Poisson's ratio, bulk modulus and estimated Vickers hardness of crystals that contain gallium from calculation

Calculations with GFN1-xTB in tblite 0.8.0 supply the Poisson's ratio, bulk modulus and estimated Vickers hardness of 17 crystals that contain gallium, and the table collects the results.

| crystal | structure | Poisson's ratio | bulk modulus (GPa) | estimated Vickers hardness (GPa) |
|---|---|---|---|---|
| Al4GaAs5 | Imm2 | 0.309 | 64.59 | 4.26 |
| Ga5As4P | I-4m2 | 0.281 | 58.46 | 4.53 |
| Al3GaSbAs3 | R3m | 0.289 | 50.35 | 3.73 |
| AlGa2As3 | C222_1 | 0.292 | 59.12 | 4.32 |
| Al2Ga5SbAs6 | R3m | 0.343 | 59.03 | 3.13 |
| Al6GaBP8 | F-43m | 0.290 | 76.72 | 5.64 |
| GaInP2 | Cm | 0.299 | 72.13 | 5.07 |
| Ga3AsP2 | I-4m2 | 0.271 | 65.25 | 5.33 |
| Al2Ga4SbAs3P2 | Cm | 0.300 | 63.18 | 4.41 |
| Al2GaAs3 | Cc | 0.305 | 63.51 | 4.31 |
| Al4GaInB2P8 | Pm | 0.295 | 82.36 | 5.90 |
| GaIn3AsN3 | Cm | 0.398 | 65.45 | 2.17 |
| Ga5SbAs4 | Cm | 0.286 | 55.72 | 4.21 |
| AlGa3SbAs3 | R3m | 0.322 | 58.15 | 3.54 |
| Ga6SbAs5 | Cm | 0.284 | 55.94 | 4.25 |
| AlGa3InAsP4 | Cm | 0.282 | 69.28 | 5.33 |
| Al2Ga4SbAs2P3 | Cm | 0.287 | 64.32 | 4.83 |

On the whole, the estimated Vickers hardness and the bulk modulus rise together: where the estimated Vickers hardness is higher, the bulk modulus is mostly higher too, with some exceptions. Compare Ga5As4P with GaIn3AsN3: Ga5As4P has the higher estimated Vickers hardness, 4.53 GPa against 2.17 GPa, while its bulk modulus of 58.46 GPa is lower than the 65.45 GPa of GaIn3AsN3.